## A look at substitution energy and density of states near the Fermi level in point defects in crystals that contain silicon

The following table brings together 7 point defects in crystals that contain silicon, with substitution energy and density of states near the Fermi level for each, as calculated with BEEF-vdW in the program VASP.

```
crystal   crystal structure                      defect  substitution energy (eV)  DOS within 0.4 eV of the Fermi level (states/eV per atom)
Nb2Si3C5               P3m1  Ge-doped, cell of 40 atoms                     2.778                                                       0.35
HfNi2Si2             I4/mmm  Sn-doped, cell of 25 atoms                     2.168                                                       0.56
NiSi2              fluorite  Pb-doped, cell of 48 atoms                     5.882                                                       0.38
CoSi2              fluorite  In-doped, cell of 48 atoms                     4.061                                                       0.34
AlCo2Si2              P-3m1  Ga-doped, cell of 45 atoms                     0.551                                                       0.39
Si4GeC2                 R3m  Al-doped, cell of 42 atoms                     0.765                                                       0.19
PtSi                   Pnma  Zr-doped, cell of 32 atoms                     0.613                                                       0.32
```

Comparing the substitution energy with the density of states near the Fermi level reveals no obvious pattern among these crystals. Each defect is neutral, and its energy is given for atoms traded with the pure elements.